For 6 crystals of four elements, the table gives the minimum optical phonon frequency, refractive index, static permittivity and mean nearest-neighbour distance obtained from PBE calculations in VASP.

```
crystal     structure  min. optical phonon at Γ (cm⁻¹)  long-wavelength refractive index  static relative permittivity  mean nearest-neighbour distance (Å)
ZrHfSi2O8       I-4m2                              141                              2.01                            13                                 1.72
Al3GaAs2P2       Pmm2                               77                              3.09                            12                                 2.42
Ba2ZrPbO6       Fm-3m                              -85                              2.30                            46                                 2.29
ScAl2GaN4          Pm                              147                              2.36                            11                                 1.93
LaTaGe2O8       I-4m2                               75                              2.14                            20                                 1.88
Li2TaPO6          R-3                              112                              2.16                            50                                 1.80
```

Taken over the whole table, a larger mean nearest-neighbour distance is mostly found together with a higher refractive index. Compare ScAl2GaN4 and Ba2ZrPbO6. Although the refractive index of ScAl2GaN4 is higher (2.36 against 2.30), its mean nearest-neighbour distance (1.93 Å) is smaller than the 2.29 Å of Ba2ZrPbO6. The mean nearest-neighbour distance ranges from 1.72 Å for ZrHfSi2O8 to 2.42 Å for Al3GaAs2P2. Where the table lists a negative phonon frequency, this should be read as an imaginary frequency. It follows that the structure is not stable in this particular form. These results do not show whether each crystal can be made. Some are known only on paper.